We ran PBEsol+DMFT calculations in w2dynamics for 9 crystals that contain phosphorus, and the table shows the resulting maximum lasting d-shell moment, quasiparticle mass enhancement, maximum instantaneous d-shell moment and Sommerfeld coefficient. Before these calculations, the crystal structures had been relaxed with r2SCAN. DMFT describes the paramagnet at 600 K.

<table>
<tr><th>crystal</th><th>structure</th><th>max. lasting moment of a d shell (μB)</th><th>mass enhancement</th><th>max. instantaneous moment of a d shell (μB)</th><th>Sommerfeld coefficient γ (mJ/(K²·mol of atoms))</th></tr>
<tr><td>GaNi5P</td><td>P4/mmm</td><td>0.0</td><td>1.3</td><td>0.994</td><td>0.474</td></tr>
<tr><td>Mo2P3</td><td>P-6m2</td><td>0.1</td><td>1.1</td><td>1.727</td><td>0.569</td></tr>
<tr><td>Nb6As5P</td><td>P-62m</td><td>0.0</td><td>1.1</td><td>1.727</td><td>0.421</td></tr>
<tr><td>Mo3AsP2</td><td>P-62c</td><td>0.1</td><td>1.1</td><td>1.729</td><td>1.215</td></tr>
<tr><td>NbNi4P2</td><td>P4_2/mnm</td><td>0.1</td><td>1.3</td><td>1.745</td><td>1.890</td></tr>
<tr><td>TaVSi2P2</td><td>P4mm</td><td>0.1</td><td>1.1</td><td>1.785</td><td>0.672</td></tr>
<tr><td>Ta2V2Si4AsP3</td><td>I4mm</td><td>0.1</td><td>1.1</td><td>1.787</td><td>0.724</td></tr>
<tr><td>Ta2V2Si4As3P</td><td>I4mm</td><td>0.1</td><td>1.1</td><td>1.794</td><td>0.683</td></tr>
<tr><td>Nb2V2Si4As3P</td><td>I4mm</td><td>0.1</td><td>1.1</td><td>1.796</td><td>0.571</td></tr>
</table>

There is a general trend in the table for the maximum instantaneous d-shell moment to be larger where the maximum lasting d-shell moment is larger. The largest maximum instantaneous d-shell moment in this set belongs to Nb2V2Si4As3P (1.796 μB). The smallest belongs to GaNi5P (0.994 μB).